Below are the change in volume per atom and distance to the site's neighbours of 10 point defects in crystals that contain gold. All values come from HSE06 calculations run in the unnamed code.

<table>
<tr><th>crystal</th><th>crystal structure</th><th>defect</th><th>change in volume (%)</th><th>mean distance to neighbours (Å)</th></tr>
<tr><td>Cu2AuPd6Sn3</td><td>Pmmm</td><td>25% Ga</td><td>1.33</td><td>2.8268</td></tr>
<tr><td>AuO</td><td>P2_1/c</td><td>N-doped, cell of 32 atoms</td><td>0.67</td><td>1.9613</td></tr>
<tr><td>CuAu</td><td>P4/mmm</td><td>Cd-doped, cell of 32 atoms</td><td>0.60</td><td>2.7911</td></tr>
<tr><td>CaAl8Au4Si</td><td>P4mm</td><td>Ag-doped, cell of 28 atoms</td><td>0.34</td><td>2.6183</td></tr>
<tr><td>Ti3Au</td><td>Pm-3n</td><td>Pd-doped, cell of 64 atoms</td><td>-0.16</td><td>2.8194</td></tr>
<tr><td>Nb3Au2</td><td>I4/mmm</td><td>Ti-doped, cell of 25 atoms</td><td>-0.29</td><td>3.0191</td></tr>
<tr><td>TiAu</td><td>P4/nmm</td><td>Pd-doped, cell of 32 atoms</td><td>-0.37</td><td>2.9632</td></tr>
<tr><td>AuSnSb</td><td>P2_13</td><td>Se-doped, cell of 24 atoms</td><td>-0.57</td><td>2.7357</td></tr>
<tr><td>Au5Sn</td><td>R32</td><td>Ir-doped, cell of 24 atoms</td><td>-0.96</td><td>2.9136</td></tr>
<tr><td>Au2PdSn3</td><td>R-3c</td><td>16.7% Ga</td><td>-2.76</td><td>2.6974</td></tr>
</table>

Across the table, Cu2AuPd6Sn3 with 25% Ga is at the top end of the change in volume per atom range with 1.33 %, and Au2PdSn3 with 16.7% Ga is at the bottom end with -2.76 %. The distance to the site's neighbours and the change in volume per atom show no clear relation in this table.